## A comparison of volume per atom and lattice parameter c across crystals of space group Pmc2_1

For 7 crystals of space group Pmc2_1, the volume per atom and lattice parameter c were calculated with r2SCAN+SOC using the unnamed code, and the results are gathered in the following table. The column of mean atomic masses stands apart from the rest, as these values follow from the formula rather than from the calculations.

<table>
<tr><th>crystal</th><th>volume per atom (Å³)</th><th>c (Å)</th><th>mean atomic mass (u)</th></tr>
<tr><td>NiPtSi2</td><td>13.4</td><td>5.3583</td><td>77.49</td></tr>
<tr><td>NiPdSi2</td><td>13.3</td><td>5.3590</td><td>55.32</td></tr>
<tr><td>WSnO5</td><td>15.8</td><td>5.4336</td><td>54.65</td></tr>
<tr><td>CoNiSi2</td><td>11.7</td><td>5.1574</td><td>43.45</td></tr>
<tr><td>MoSnO5</td><td>16.0</td><td>5.4547</td><td>42.09</td></tr>
<tr><td>NiIrSi2</td><td>13.1</td><td>5.3733</td><td>76.77</td></tr>
<tr><td>PdPtSi2</td><td>14.9</td><td>5.5730</td><td>89.42</td></tr>
</table>

- Within this set, PdPtSi2 has the largest lattice parameter c, at 5.5730 Å, whereas CoNiSi2 has the smallest lattice parameter c, at 5.1574 Å.
- The volume per atom and the lattice parameter c broadly move together in this set, so that crystals with a larger volume per atom mostly show a larger lattice parameter c as well.
- The comparison between NiPtSi2 and NiIrSi2 does not fit this picture. The volume per atom of NiPtSi2 is 13.4 Å³, larger than the 13.1 Å³ of NiIrSi2, but the lattice parameter c of NiPtSi2 is smaller, at 5.3583 Å compared with 5.3733 Å.
- The 4 crystals that contain nickel have a mean lattice parameter c of 5.3120 Å, while the remaining ones have a mean of 5.4871 Å.